Data: density, volume per atom and formation energy of crystals of space group Pnma that contain silicon

Below are density, volume per atom and formation energy for 10 crystals of space group Pnma that contain silicon. The values were computed with PBEsol, using GPAW 26.7.0. The mean atomic mass is not a calculated result. It follows from the formula.

```json
[
  {"crystal": "HfPdSi", "mean atomic mass (u)": 104.3, "density (g/cm³)": 10.95, "volume per atom (Å³)": 15.82, "formation energy (eV/atom)": -1.0208},
  {"crystal": "RhSi", "mean atomic mass (u)": 65.5, "density (g/cm³)": 7.97, "volume per atom (Å³)": 13.64, "formation energy (eV/atom)": -0.8547},
  {"crystal": "Pd2Si", "mean atomic mass (u)": 80.3, "density (g/cm³)": 9.50, "volume per atom (Å³)": 14.03, "formation energy (eV/atom)": -0.7372},
  {"crystal": "IrSi", "mean atomic mass (u)": 110.2, "density (g/cm³)": 13.02, "volume per atom (Å³)": 14.05, "formation energy (eV/atom)": -0.7108},
  {"crystal": "VCoSi", "mean atomic mass (u)": 46.0, "density (g/cm³)": 6.49, "volume per atom (Å³)": 11.77, "formation energy (eV/atom)": -0.6530},
  {"crystal": "Pt2Si", "mean atomic mass (u)": 139.4, "density (g/cm³)": 15.96, "volume per atom (Å³)": 14.50, "formation energy (eV/atom)": -0.6483},
  {"crystal": "Ni2Si", "mean atomic mass (u)": 48.5, "density (g/cm³)": 7.55, "volume per atom (Å³)": 10.67, "formation energy (eV/atom)": -0.6130},
  {"crystal": "NiSi", "mean atomic mass (u)": 43.4, "density (g/cm³)": 6.07, "volume per atom (Å³)": 11.86, "formation energy (eV/atom)": -0.5819},
  {"crystal": "CoNiSi", "mean atomic mass (u)": 48.6, "density (g/cm³)": 7.67, "volume per atom (Å³)": 10.52, "formation energy (eV/atom)": -0.5573},
  {"crystal": "MoSiGe", "mean atomic mass (u)": 65.6, "density (g/cm³)": 7.38, "volume per atom (Å³)": 14.75, "formation energy (eV/atom)": -0.3665}
]
```

The volume per atom of HfPdSi, 15.82 Å³, is the largest in the table. That of CoNiSi, 10.52 Å³, is the smallest. In most cases, the higher the mean atomic mass, the larger the volume per atom. The tendency does not hold for CoNiSi and NiSi. Although the mean atomic mass of CoNiSi (48.6 u) is higher than that of NiSi (43.4 u), its volume per atom (10.52 Å³) is smaller than that of NiSi (11.86 Å³). Crystals that contain nickel (3 of them) average 11.02 Å³ in volume per atom. The remaining crystals average 14.08 Å³.